We calculate the longitudinal speed of sound, Young's modulus and bulk modulus of 10 crystals that contain oxygen with PET-OMat-S in UPET 0.3.1 and collect the values in the table below.

```
crystal            longitudinal speed of sound (km/s)  Young's modulus (GPa)  bulk modulus (GPa)
RuWO4 (P-42_1m)                                  6.59                  266.8                 234
MgNi2O3 (P-3m1)                                  7.45                  253.3                 173
ZrHf2MoO8 (Amm2)                                 5.95                  235.6                 175
Ba2TaRuO6 (Fm-3m)                                5.81                  204.8                 162
TiO2 (P2_1/c)                                    7.52                  202.8                 144
Mg2SnO4 (Imma)                                   6.93                  173.0                 130
TaNbV2O8 (C222)                                  6.66                  148.6                 167
FeNiC2O6 (R-3)                                   6.86                  142.9                 114
K2Li8NbVO10 (P1)                                 6.42                  104.9                  67
MgMnO2 (Cm)                                      6.70                   98.8                 107
```

The table shows a tendency for the bulk modulus to increase with the Young's modulus. TiO2 and TaNbV2O8 go against this tendency: TiO2 has the higher Young's modulus (202.8 GPa against 148.6 GPa), yet its bulk modulus is lower (144 GPa against 167 GPa).